# Crystals that contain cobalt compared by densities of states at the Fermi level

Below are 6 crystals that contain cobalt with their densities of states at the Fermi level. The values come from LDA (VWN) calculations in FLEUR. The geometries used here come from relaxations with PBE. Unlike the other columns, the mean atomic mass comes directly from the formula.

```
crystal             DOS at the Fermi level (states/eV per atom)  mean atomic mass (u)
CoCuSi4 (R-3m)                                            0.279                  39.1
CoSi2 (fluorite)                                          0.350                  38.4
Mn3CoNi2P3 (Amm2)                                         0.514                  48.2
Hf3CoNi2P3 (Amm2)                                         0.572                  89.4
AlInCo2Cu2 (P-6m2)                                        0.646                  64.5
MnCo4Pd2Pt (Pmmm)                                         1.319                  87.3
```

The extremes of density of states at the Fermi level are MnCo4Pd2Pt with 1.319 states/eV per atom and CoCuSi4 with 0.279 states/eV per atom. Crystals with a higher density of states at the Fermi level mostly have a higher mean atomic mass as well. CoSi2 and CoCuSi4 go against this: CoSi2 has the higher density of states at the Fermi level (0.350 states/eV per atom against 0.279 states/eV per atom), yet its mean atomic mass is lower (38.4 u against 39.1 u).